The table lists the minimum direct gap, electron affinity and surface energy of 15 films with (100) faces that contain tellurium, as calculated with PBEsol in Quantum ESPRESSO.

| crystal | crystal structure | film | minimum direct gap (eV) | electron affinity (eV) | surface energy (J/m²) |
|---|---|---|---|---|---|
| CdHg4Te5(100) | I-4m2 | 4.6 Å | 1.33 | 3.7 | 0.17 |
| Hg3Te2Se(100) | I-4m2 | 9.1 Å | 0.48 | 4.5 | 0.18 |
| MgHg4Te5(100) | I-4m2 | 4.6 Å | 1.32 | 3.8 | 0.18 |
| GaInTeS(100) | Pmn2_1 | 4.1 Å | 0.88 | 4.8 | 0.18 |
| Hg5TeSe4(100) | I-4m2 | 8.8 Å | 0.45 | 4.7 | 0.19 |
| HgTe(100) | zinc blende | 6.9 Å | 0.73 | 4.2 | 0.20 |
| MgZnHgTe3(100) | Imm2 | 4.5 Å | 1.71 | 3.6 | 0.24 |
| ZnCdHgTe3(100) | Imm2 | 9.0 Å | 1.08 | 4.0 | 0.25 |
| Sc2GeTe2Se2(100) | Imm2 | 11.2 Å | 0.77 | 4.2 | 0.25 |
| Zn3Hg2Te5(100) | I-4m2 | 8.8 Å | 0.92 | 4.0 | 0.25 |
| MgHg2Te2S(100) | Imm2 | 8.9 Å | 0.58 | 4.7 | 0.26 |
| MgCd4Te3Se2(100) | I-4m2 | 4.5 Å | 1.83 | 3.6 | 0.28 |
| Zn3Te2Se(100) | Imm2 | 8.4 Å | 1.85 | 3.5 | 0.34 |
| CdPb3Te4(100) | C2/m | 7.3 Å | 0.64 | 4.0 | 0.48 |
| Pb4TeSeS2(100) | C2/m | 14.0 Å | 1.10 | 4.3 | 0.49 |

The electron affinity ranges from 3.5 eV for Zn3Te2Se(100) to 4.8 eV for GaInTeS(100). A larger minimum direct gap is in general accompanied by a smaller electron affinity.

One departure is seen for Pb4TeSeS2(100), whose minimum direct gap of 1.10 eV is larger than the 0.64 eV of CdPb3Te4(100), while its electron affinity of 4.3 eV is larger than the 4.0 eV of CdPb3Te4(100). The mean electron affinity is 4.6 eV among the 3 crystals that contain sulfur and 4.0 eV among the others.